Comparison of films with (010) faces by density of states near the Fermi level and surface energy

Here you will find 13 films with (010) faces with their density of states near the Fermi level and surface energy, each value calculated using PBE as implemented in VASP.

| crystal | crystal structure | film | DOS within 0.2 eV of the Fermi level (states/eV per atom) | surface energy (J/m²) |
|---|---|---|---|---|
| HfVO4(010) | Cmmm | 13.3 Å | 0.44 | 0.5 |
| WP2(010) | Cmc2_1 | 11.2 Å | 0.38 | 1.4 |
| GaCoCuAs(010) | Pmn2_1 | 5.8 Å | 0.77 | 1.4 |
| NbMoAs2(010) | P2_1/m | 6.9 Å | 0.66 | 1.6 |
| Pt2SiGe(010) | Pmc2_1 | 18.2 Å | 0.39 | 1.6 |
| W2MoSi3Ge3(010) | Cm | 4.6 Å | 0.61 | 1.7 |
| Ti2Al3Cu(010) | Cm | 3.8 Å | 1.21 | 1.8 |
| TiSi(010) | Pnma | 7.3 Å | 0.70 | 1.9 |
| TiTaW2(010) | Cmm2 | 4.6 Å | 1.34 | 2.6 |
| TaMo(010) | Cmmm | 7.0 Å | 1.02 | 2.6 |
| TaW2Mo2(010) | Fmm2 | 6.8 Å | 1.02 | 3.0 |
| FeB(010) | Pnma | 4.4 Å | 0.90 | 3.1 |
| V2C(010) | Pbcn | 11.5 Å | 0.83 | 3.3 |

As a rough rule in this set, the higher the surface energy, the higher the density of states near the Fermi level, with some pairs breaking the pattern. A case that breaks the pattern is V2C(010). Its surface energy of 3.3 J/m² is higher than the 1.8 J/m² of Ti2Al3Cu(010), and yet its density of states near the Fermi level, at 0.83 states/eV per atom, is lower than the 1.21 states/eV per atom of Ti2Al3Cu(010). Of all entries, TiTaW2(010) has the highest density of states near the Fermi level (1.34 states/eV per atom) and WP2(010) has the lowest density of states near the Fermi level (0.38 states/eV per atom).